The table lists the elastic constant C12, shear modulus and mean nearest-neighbour distance of 13 crystals that contain zirconium, calculated with MACE-MPA-0 in MACE 0.3.16.

```
crystal,structure,C12 (GPa),shear modulus (GPa),mean nearest-neighbour distance (Å)
LiZr,CsCl type,40,28.2,2.902
Zr6InCoSb,P-62m,78,47.5,2.821
Zr2TiSe6,P-3m1,51,36.8,2.686
BaZrO3,cubic perovskite,82,85.5,2.305
Ba2ZrPbO6,Fm-3m,80,66.7,2.303
Zr3CN2,I4/mmm,168,166.4,2.302
Ba3ZrRu2O9,P-3m1,110,69.7,2.204
ZrVN2,P4/mmm,171,100.7,2.202
ZrHfO4,R-3m,149,93.1,2.201
ZrTi2Pb3O9,P4mm,80,23.3,2.041
ZrNb2H4,I4_1/a,144,64.6,1.991
Mg2ZrSiO6,R3,129,86.7,1.899
ZrZn2SiO6,R3,162,88.2,1.883
```

With 166.4 GPa, the shear modulus of Zr3CN2 is the highest in the table. The shear modulus of ZrTi2Pb3O9, 23.3 GPa, is the lowest. The shear modulus mostly follows the elastic constant C12: crystals with a higher elastic constant C12 generally show a higher shear modulus. Compare ZrNb2H4 with BaZrO3: the elastic constant C12 is higher for ZrNb2H4 (144 GPa) than for BaZrO3 (82 GPa), while the shear modulus of ZrNb2H4 (64.6 GPa) is lower than that of BaZrO3 (85.5 GPa). This is an exception to the tendency. Although Zr3CN2 and ZrVN2 are nearly equal in elastic constant C12, 168 GPa against 171 GPa, they differ clearly in shear modulus, 166.4 GPa against 100.7 GPa.